The table below lists the mean nearest-neighbour distance and density of states near the Fermi level of 13 crystals that contain silicon, which I calculated with vdW-DF-C09 in SIESTA.

| crystal | mean nearest-neighbour distance (Å) | DOS within 0.2 eV of the Fermi level (states/eV per atom) |
|---|---|---|
| ZrHfSi2 (P4/mmm) | 2.6697 | 0.236 |
| SrAl2Si2 (P-3m1) | 2.6570 | 0.141 |
| HfMoSi (Ima2) | 2.6055 | 0.567 |
| Ca3SiN (Pm-3m) | 2.5724 | 0.752 |
| RuSi (CsCl type) | 2.5314 | 0.120 |
| Si3Pb (P3m1) | 2.4515 | 0.183 |
| NiIrRuSi6 (P3m1) | 2.4024 | 0.376 |
| NiPdRuSi6 (P3m1) | 2.3972 | 0.263 |
| Ni4Si3Ge (R3) | 2.3798 | 0.353 |
| Si2Ge2SnC (P3m1) | 2.2546 | 0.275 |
| SiC (NiAs type) | 2.0473 | 0.125 |
| SiC (rock salt) | 2.0361 | 0.161 |
| SiC (R-3m) | 1.8279 | 0.314 |

In this set, knowing the mean nearest-neighbour distance of a crystal tells me little about its density of states near the Fermi level. Of all entries, Ca3SiN comes out with the highest density of states near the Fermi level (0.752 states/eV per atom). The lowest density of states near the Fermi level is that of RuSi, at 0.120 states/eV per atom.